Below are the calculated band gap, density and density of states near the Fermi level of 7 crystals that contain magnesium. All values come from PBEsol calculations in the unnamed code.

| crystal | structure | band gap (eV) | density (g/cm³) | DOS within 0.2 eV of the Fermi level (states/eV per atom) |
|---|---|---|---|---|
| Mg3GaN | Pm-3m | 0.00 | 3.4 | 0.295 |
| K2Mg3Ga3 | R3m | 0.00 | 3.3 | 0.307 |
| MgHg2 | C2/m | 0.00 | 11.2 | 0.313 |
| MgAu2 | cubic Laves | 0.00 | 12.2 | 0.420 |
| Mg2Ni3B | R-3m | 0.00 | 5.7 | 0.477 |
| CaMg4Sc | F-43m | 0.00 | 2.0 | 0.833 |
| La6MgGa | P4/mmm | 0.00 | 6.4 | 1.282 |

Among these crystals, the density is highest for MgAu2, at 12.2 g/cm³, and lowest for CaMg4Sc, at 2.0 g/cm³. For these crystals, the density and the density of states near the Fermi level appear unrelated.